The following table gives calculated values of change in volume per atom, substitution energy and maximum gap near the Fermi level for 16 sulfur-doped crystals. The calculations were carried out in VASP 6.6.1 at the PBEsol level.

| crystal | crystal structure | defect | change in volume (%) | substitution energy (eV) | max. gap near the Fermi level (eV) |
|---|---|---|---|---|---|
| LiF | rock salt | S-doped, cell of 32 atoms | 8.699 | 7.47 | 6.21 |
| Cu4BrCl3 | P3m1 | S-doped, cell of 32 atoms | -0.019 | 0.17 | 0.59 |
| MgTe | wurtzite | S-doped, cell of 36 atoms | -2.168 | -0.95 | 2.27 |
| Sc2GaN3 | Immm | S-doped, cell of 30 atoms | 3.901 | 1.29 | 0.87 |
| YSc2InN4 | I4/mmm | S-doped, cell of 32 atoms | 2.871 | 0.62 | 0.44 |
| Al5Ga3P8 | P3m1 | S-doped, cell of 32 atoms | 0.061 | 0.21 | 1.16 |
| Al6SbAsP4 | Cm | S-doped, cell of 36 atoms | -0.196 | 0.26 | 0.86 |
| GaInP2 | P-4m2 | S-doped, cell of 32 atoms | 0.934 | 0.29 | 0.76 |
| Ca6PtO8 | Fm-3m | S-doped, cell of 60 atoms | 2.460 | 4.01 | 1.82 |
| Al2AsP | R3m | S-doped, +1.5% biaxial strain in the (0001) plane, cell of 28 atoms | -0.978 | -0.05 | 1.29 |
| FeSe2 | Pnnm | S-doped, cell of 24 atoms | -1.145 | -0.20 | 0.32 |
| Al2GaN3 | Cmc2_1 | S-doped, cell of 36 atoms | 4.482 | 3.64 | 3.06 |
| Ba2Bi2Se3O2 | C2/m | S-doped, cell of 27 atoms | -0.694 | 0.01 | 1.30 |
| Ga2AsP | R3m | S-doped, cell of 32 atoms | 0.348 | 0.20 | 0.57 |
| In3AsP2 | I-4m2 | S-doped, cell of 30 atoms | 0.394 | 0.03 | 0.20 |
| Zr3Si3N8 | R3 | S-doped, cell of 28 atoms | 7.140 | 1.73 | 2.06 |

Within the table, S-doped LiF has the highest substitution energy, at 7.47 eV, while S-doped MgTe has the lowest, at -0.95 eV. The substitution energy and the change in volume per atom broadly rise together: crystals whose substitution energy is higher usually also have a larger change in volume per atom. One pair that departs from this trend is S-doped Al6SbAsP4 and S-doped In3AsP2. Although the substitution energy of S-doped Al6SbAsP4 is higher (0.26 eV compared with 0.03 eV), its change in volume per atom of -0.196 % is smaller than the 0.394 % found for S-doped In3AsP2.

Each defect is taken as neutral, and its energy is counted for atoms exchanged with the pure elements.